## Band gap, density and lattice parameter a of crystals of space group P31m that contain chlorine

For this table we took 6 crystals of space group P31m that contain chlorine and ran PBEsol calculations in GPAW to get their band gap, density and lattice parameter a. The mean atomic mass was simply worked out from each formula and was not part of the calculated results.

| crystal | mean atomic mass (u) | band gap (eV) | density (g/cm³) | a (Å) |
|---|---|---|---|---|
| NaCu3Ag2Cl6 | 54 | 0.562 | 4.055 | 6.67 |
| Ca6P3Br2Cl | 44 | 1.891 | 2.534 | 7.35 |
| Na2Cu3AgCl6 | 46 | 0.795 | 3.445 | 6.75 |
| Ca6Bi3Br2Cl | 89 | 1.021 | 4.137 | 8.09 |
| Ca6Sb3Br2Cl | 67 | 1.419 | 3.232 | 7.96 |
| Ca6As3Br2Cl | 55 | 1.724 | 3.017 | 7.51 |

On the whole, mean atomic mass and lattice parameter a moved together here. Where the mean atomic mass was higher, the lattice parameter a was mostly larger. One exception was NaCu3Ag2Cl6 against Ca6P3Br2Cl. NaCu3Ag2Cl6 had the higher mean atomic mass (54 u against 44 u), yet its lattice parameter a was smaller, 6.67 Å against 7.35 Å. Looking down the lattice parameter a column, Ca6Bi3Br2Cl came out on top with 8.09 Å, while NaCu3Ag2Cl6 was at the other end with 6.67 Å.